## Density and volume per atom computed for crystals of space group P6/mmm

Below are the density and volume per atom of 14 crystals of space group P6/mmm. The calculations used PBE as implemented in VASP 6.6.1. The column for mean atomic mass comes from the formula, not from the calculations.

| crystal | density (g/cm³) | volume per atom (Å³) | mean atomic mass (u) |
|---|---|---|---|
| LiOs2 | 14.9 | 14.35 | 129.13 |
| IrMo2 | 13.8 | 15.41 | 128.04 |
| Ta4In3 | 13.0 | 19.52 | 152.61 |
| Ta2AlF3 | 9.0 | 13.73 | 74.31 |
| Ta3Si3N | 8.6 | 17.70 | 91.59 |
| BiSb2Se | 7.6 | 28.94 | 132.87 |
| Bi2H3 | 7.0 | 20.03 | 84.20 |
| CdTe6 | 5.5 | 37.73 | 125.43 |
| Sb2P3H | 4.6 | 20.48 | 56.24 |
| Al3Rh2 | 4.0 | 23.61 | 57.35 |
| B6I | 2.6 | 17.76 | 27.39 |
| AlCl2F | 2.4 | 20.59 | 29.22 |
| Be4Br3F2 | 2.0 | 28.37 | 34.86 |
| NaCa2H2 | 1.1 | 30.87 | 21.03 |

Compared pair by pair, the crystal whose density is higher usually has the smaller volume per atom. BiSb2Se and B6I go against this tendency. BiSb2Se has the higher density (7.6 g/cm³ against 2.6 g/cm³), yet its volume per atom is larger: 28.94 Å³ against 17.76 Å³. The mean atomic mass of BiSb2Se is 132.87 u, that of B6I is 27.39 u. This difference more than makes up for the larger volume per atom of BiSb2Se, which is why BiSb2Se has the higher density. The volume per atom ranges from 13.73 Å³ for Ta2AlF3 to 37.73 Å³ for CdTe6. PBE usually gives volumes slightly larger than measured, and so densities slightly too low.